We calculated the lattice parameter a, bulk modulus and minimum optical phonon frequency for 7 crystals of space group P-4m2 that contain carbon and collected the results in the table below. The method was PBE, and the program was CP2K.

| crystal | a (Å) | bulk modulus (GPa) | min. optical phonon at Γ (cm⁻¹) |
|---|---|---|---|
| GeSiC2 | 3.18 | 191.20 | 285.7 |
| NbSiC2 | 3.21 | 188.67 | 201.7 |
| HfSiC2 | 3.30 | 173.49 | 220.3 |
| Si2GeC | 3.45 | 114.70 | 147.2 |
| Ge3C | 3.66 | 87.70 | 100.9 |
| GeSn2C | 3.99 | 65.46 | 74.4 |
| GePb2C | 4.11 | 48.22 | 45.5 |

The order of the crystals by bulk modulus was the exact reverse of their order by lattice parameter a. The lattice parameter a was largest for GePb2C at 4.11 Å and smallest for GeSiC2 at 3.18 Å. The 4 crystals that contain silicon had a mean lattice parameter a of 3.29 Å. For the other crystals the mean was 3.92 Å.